The following 16 crystals of space group P2/m are shown with formation energy, density and volume per atom. The calculations used optB88-vdW and were run in CP2K. The mean atomic mass is fixed by the formula. It is not an output of the calculations.

```
crystal       formation energy (eV/atom)  mean atomic mass (u)  density (g/cm³)  volume per atom (Å³)
HfSnTe4                          -0.4626                 134.6            6.626                33.731
Pb4Te2SeS                        -0.5582                 149.4            7.565                32.788
Sn4Te2SeS                        -0.3900                 105.1            5.688                30.694
CaScBiTe2Se2                     -1.1631                 101.0            5.517                30.408
ZrHfTi2Te8                       -0.9094                 115.5            6.395                29.997
ZnHgPb6Se8                       -0.5242                 133.8            7.454                29.809
TaPtTe4                          -0.2056                 147.7            8.389                29.244
CaLuScTe2Se2                     -1.6872                  96.2            5.477                29.157
TaPtTe2Se2                       -0.3553                 131.5            8.064                27.086
Ge4Te2SeS                        -0.2027                  82.1            5.431                25.100
Zr2HfTaSe8                       -1.2801                  97.8            6.519                24.913
ZrHfTi2Se8                       -1.2949                  83.1            5.681                24.292
ZrSnS4                           -1.1020                  56.4            4.029                23.232
ZrWS4                            -1.2153                  67.2            5.539                20.150
TaNb2ReS8                        -1.0582                  67.5            5.731                19.546
TaV2ReS8                         -0.9928                  60.5            5.439                18.457
```

At 33.731 Å³, the volume per atom of HfSnTe4 is the largest here. The volume per atom of TaV2ReS8, 18.457 Å³, is the smallest. Most pairs of crystals follow one pattern. The one with the larger volume per atom also has the higher mean atomic mass. Not every pair fits. For Sn4Te2SeS the volume per atom is 30.694 Å³, for TaPtTe4 it is 29.244 Å³, so Sn4Te2SeS has the larger volume per atom. Its mean atomic mass, 105.1 u, is still lower than that of TaPtTe4, 147.7 u. CaScBiTe2Se2 and TaPtTe2Se2 likewise do not follow the tendency. With 30.408 Å³, the volume per atom of CaScBiTe2Se2 is larger than the 27.086 Å³ of TaPtTe2Se2. Its mean atomic mass of 101.0 u is nonetheless lower than 131.5 u. The 9 crystals that contain tellurium have a mean volume per atom of 29.801 Å³. The rest average 22.914 Å³.